## Calculated formation energy and mean nearest-neighbour distance of crystals that contain magnesium

The following table contains the formation energy and mean nearest-neighbour distance of 12 crystals that contain magnesium. These values were obtained by calculation with r2SCAN+D4, run in VASP 6.6.1.

```
crystal      structure  formation energy (eV/atom)  mean nearest-neighbour distance (Å)
MgZn7Si4         P-43m                        0.08                                 2.52
MgZn2Au3         P-3m1                       -0.37                                 2.68
Mg2SbSe2      P6_3/mmc                       -0.55                                 2.65
MgZn3Te4          P3m1                       -0.66                                 2.65
MgHgS2           P-4m2                       -0.97                                 2.47
MgZn3Se4          P3m1                       -0.99                                 2.46
MgZn3S4           P3m1                       -1.19                                 2.34
MgCuO2           P-6m2                       -1.83                                 2.01
MgZn2GaInO6         Pm                       -2.03                                 1.96
MgCdO2            P3m1                       -2.05                                 2.02
Mg3H4O5          P-3m1                       -2.11                                 1.33
MgZnO2            P3m1                       -2.34                                 1.97
```

The highest formation energy in the table was that of MgZn7Si4 (0.08 eV/atom), and the lowest was that of MgZnO2 (-2.34 eV/atom). The formation energy and the mean nearest-neighbour distance generally rose together: a higher formation energy mostly went with a larger mean nearest-neighbour distance. One exception was MgZn7Si4, whose formation energy of 0.08 eV/atom was higher than the -0.55 eV/atom of Mg2SbSe2, while its mean nearest-neighbour distance, 2.52 Å, was smaller than that of Mg2SbSe2, 2.65 Å. The formation energy increased steadily along the series MgZn3S4 -1.19 eV/atom, MgZn3Se4 -0.99 eV/atom, MgZn3Te4 -0.66 eV/atom, in which a single element was replaced by the one below it in the same group. A mean formation energy of -2.07 eV/atom was found for the 5 crystals that contain oxygen, against -0.66 eV/atom for the rest.